The formation energy, mean nearest-neighbour distance and density in the following table were computed in Quantum ESPRESSO 7.5 with PBE+D2, for 11 crystals of four elements. The mean atomic mass is given by the formula alone, so it is not a calculated result.

\begin{tabular}{lrrrrr}
\hline
crystal & structure & mean atomic mass (u) & formation energy (eV/atom) & mean nearest-neighbour distance (Å) & density (g/cm³) \\
\hline
KSr2AsBr2 & P-6m2 & 74.84 & -1.7185 & 3.202 & 3.6 \\
KSr2AsI2 & P-6m2 & 90.51 & -1.5887 & 3.307 & 3.9 \\
Mg2ZnCdS4 & P4mm & 44.33 & -0.9688 & 2.557 & 4.1 \\
YScAl2N4 & Pmmm & 30.48 & -1.2925 & 2.189 & 4.5 \\
YSc2AlN4 & Pmmm & 32.73 & -1.6715 & 2.185 & 4.7 \\
GaIn2AsP2 & Imm2 & 72.71 & -0.1366 & 2.419 & 5.0 \\
ScAl2InN4 & I-4m2 & 33.72 & -0.9699 & 2.040 & 5.4 \\
Mg2ZnCdSe4 & P4mm & 67.79 & -0.7758 & 2.694 & 5.5 \\
Mg2ZnCdO4 & P4mm & 36.30 & -1.9293 & 2.087 & 5.6 \\
GaIn2Sb2As & Imm2 & 102.97 & 0.0623 & 2.588 & 5.7 \\
Y2ScInN4 & I-4m2 & 49.20 & -1.3252 & 2.320 & 6.1 \\
\hline
\end{tabular}

KSr2AsI2 has the largest mean nearest-neighbour distance in the table, 3.307 Å, and ScAl2InN4 the smallest, 2.040 Å. Crystals with a higher mean atomic mass mostly have a larger mean nearest-neighbour distance as well. Compare ScAl2InN4 and YScAl2N4: the mean atomic mass is higher for ScAl2InN4 (33.72 u, against 30.48 u), but the mean nearest-neighbour distance is smaller (2.040 Å, against 2.189 Å). GaIn2Sb2As and KSr2AsBr2 go against the tendency as well: GaIn2Sb2As has the higher mean atomic mass (102.97 u against 74.84 u), yet its mean nearest-neighbour distance of 2.588 Å is smaller than the 3.202 Å of KSr2AsBr2. The mean nearest-neighbour distance rises steadily along the series Mg2ZnCdO4 2.087 Å, Mg2ZnCdS4 2.557 Å, Mg2ZnCdSe4 2.694 Å, in which one element descends its group of the periodic table.